### Density and volume per atom of crystals of space group R3m

For this table I ran VASP with rev-vdW-DF2 on 17 crystals of space group R3m and took their density and volume per atom from the output. Keep in mind that the mean atomic mass is not a computed result. It is fixed by the composition.

```
crystal     density (g/cm³)  mean atomic mass (u)  volume per atom (Å³)
PbBi2Te4              7.720                   162                  34.9
SnPbAs2               5.796                   119                  34.1
InAuIN                8.716                   113                  21.6
ScGeSbTe4             5.933                   107                  30.0
ZrPbSe3               6.534                   107                  27.2
AuBiHN               10.941                   105                  16.0
SnSb2Te2S2            5.773                    97                  28.0
GaHgSeS               6.587                    95                  24.0
Ge2TeS                5.310                    76                  23.8
SnS                   5.093                    75                  24.6
ScInAsCl              3.828                    68                  29.3
MgZnSeS               3.623                    50                  23.0
MgSnS3                3.705                    48                  21.4
Ti4GeC2               4.627                    41                  14.8
MgSiAsP               2.895                    40                  22.7
InB4P5                3.642                    31                  14.3
MgGeO3                3.791                    29                  12.7
```

PbBi2Te4 comes out on top in volume per atom at 34.9 Å³, while MgGeO3 sits at the bottom with 12.7 Å³. I see a general trend: a larger volume per atom usually comes with a higher mean atomic mass. One case that goes against this is ScInAsCl and InAuIN: ScInAsCl has the larger volume per atom of the two (29.3 Å³ against 21.6 Å³), yet its mean atomic mass of 68 u is lower than the 113 u of InAuIN. Although InAuIN and MgSnS3 are about level in volume per atom, at 21.6 Å³ and 21.4 Å³, they are well apart in mean atomic mass, at 113 u and 48 u.